Selected crystals that contain platinum and their calculated volume per atom and density

For 9 crystals that contain platinum, the volume per atom and density given here were obtained from calculations with PBEsol, performed in VASP 6.6.1. Unlike the other quantities, the mean atomic mass is determined by the formula alone and was not calculated.

```
crystal        structure  mean atomic mass (u)  volume per atom (Å³)  density (g/cm³)
CdPt3O6             Cmmm                    79                 11.68             11.3
CoPd3Pt4Si8           Pm                    86                 14.31             10.0
Fe3NiPtIr           P4mm                   102                 12.56             13.5
BaPtSi             P2_13                   120                 24.31              8.2
Pt4TeSe7              Cm                   122                 20.49              9.9
PdPtSn8             C222                   125                 23.54              8.8
Hf2NiPtGe2         P-4m2                   126                 17.59             11.9
Lu4CoNiPt2Sb4        R3m                   141                 20.98             11.2
La3Pt3Bi4          I-43d                   184                 25.79             11.8
```

A higher mean atomic mass is, for the most part, accompanied by a larger volume per atom. One deviation concerns Hf2NiPtGe2 and BaPtSi. The mean atomic mass is higher for Hf2NiPtGe2, at 126 u against 120 u, but the volume per atom of Hf2NiPtGe2, 17.59 Å³, is smaller than that of BaPtSi, 24.31 Å³.

Although the mean atomic mass of PdPtSn8 (125 u) is close to that of Hf2NiPtGe2 (126 u), the two crystals differ markedly in volume per atom: 23.54 Å³ against 17.59 Å³. Among the crystals in the table, La3Pt3Bi4 has the largest volume per atom, at 25.79 Å³, and CdPt3O6 has the smallest volume per atom, at 11.68 Å³.